The table below lists the electron affinity, ionisation energy and mean nearest-neighbour distance of 17 films with (001) faces, all calculated at the PBEsol level with GPAW 26.7.0.

| crystal | crystal structure | film | electron affinity (eV) | ionisation energy (eV) | mean nearest-neighbour distance (Å) |
|---|---|---|---|---|---|
| TiO2(001) | C2/m | 18.8 Å | 4.4 | 6.957 | 1.85 |
| ZrO2(001) | rutile | 8.1 Å | 2.2 | 5.190 | 2.00 |
| CaSe(001) | rock salt | 14.7 Å | 2.7 | 4.780 | 2.91 |
| Al2O3(001) | C2/m | 5.5 Å | 3.6 | 6.646 | 1.76 |
| TiWO4(001) | P2_1/c | 4.9 Å | 4.4 | 4.781 | 1.87 |
| YN(001) | rock salt | 7.3 Å | 3.0 | 3.212 | 2.35 |
| MgS(001) | rock salt | 10.4 Å | 2.7 | 5.584 | 2.55 |
| Mg2PbSe3(001) | – | 9 Å, Mg at the surface | 4.7 | 5.002 | 2.84 |
| MgZr2O5(001) | Cmcm | 15.6 Å | 1.5 | 5.397 | 1.98 |
| SiGeO4(001) | P-42_1m | 16.7 Å | 5.4 | 6.368 | 1.80 |
| TaAlO4(001) | P2/c | 7.3 Å | 3.7 | 6.676 | 1.87 |
| PbSe(001) | rock salt | 12.4 Å | 3.6 | 4.435 | 2.86 |
| NaMoF6(001) | Fm-3m | 4.2 Å | 5.1 | 5.244 | 1.93 |
| CaMgS2(001) | – | 10 Å, Ca at the surface | 2.1 | 4.528 | 2.60 |
| MgHfTiO5(001) | C2/m | 10.1 Å | 3.8 | 5.698 | 1.92 |
| GeO2(001) | rutile | 4.3 Å | 6.3 | 6.882 | 1.80 |
| SnF2(001) | P2_12_12_1 | 16.3 Å | 2.3 | 5.638 | 2.08 |

The ionisation energy and the mean nearest-neighbour distance broadly move in opposite directions: where the one is higher, the other is usually smaller. Compare SnF2(001) with TiWO4(001). With 5.638 eV against 4.781 eV, SnF2(001) has a higher ionisation energy, yet its mean nearest-neighbour distance of 2.08 Å is larger than the 1.87 Å of TiWO4(001). The mean nearest-neighbour distance ranges from 1.76 Å for Al2O3(001) to 2.91 Å for CaSe(001). With ionisation energies of 4.780 eV and 4.781 eV, CaSe(001) and TiWO4(001) are hardly distinguishable in this respect, yet the mean nearest-neighbour distance is 2.91 Å for the one and 1.87 Å for the other.